Calculated values of the minimum direct gap and volume per atom for 14 crystals that contain boron are summarized below. The calculations used optB88-vdW as implemented in CP2K. The mean atomic mass needs no calculation, since it follows from the chemical formula alone.

```
crystal    structure  minimum direct gap (eV)  volume per atom (Å³)  mean atomic mass (u)
GaBAs2         P-4m2                    0.604                18.755                    58
AlBAs2         P-4m2                    0.845                18.701                    47
NaBF4           Cmcm                    8.279                12.061                    18
AlB3P2N2        Pmm2                    1.498                13.504                    19
BP          wurtzite                    2.907                11.826                    21
BPO4             I-4                    7.650                10.377                    18
BN          P6_3/mmc                    3.651                 9.056                    12
AlB3As2N2       Pmm2                    1.082                14.146                    30
AlB7N8          Pmm2                    3.072                 9.626                    13
InBN2          P-4m2                    0.684                10.292                    38
B2AsN           Cmm2                    0.799                14.232                    28
AlB4N5           R3m                    4.366                 6.856                    14
AlBP2          P-4m2                    1.015                16.090                    25
BP             P-6m2                    0.871                16.336                    21
```

The mean atomic mass and the minimum direct gap broadly move in opposite directions: a higher mean atomic mass usually goes with a smaller minimum direct gap. Compared with BN, NaBF4 has a higher mean atomic mass (18 u versus 12 u) but a minimum direct gap that is larger (8.279 eV versus 3.651 eV), contrary to the general tendency. Averaged over the 4 crystals that contain arsenic, the minimum direct gap is 0.833 eV. For the remaining crystals, the average is 3.399 eV.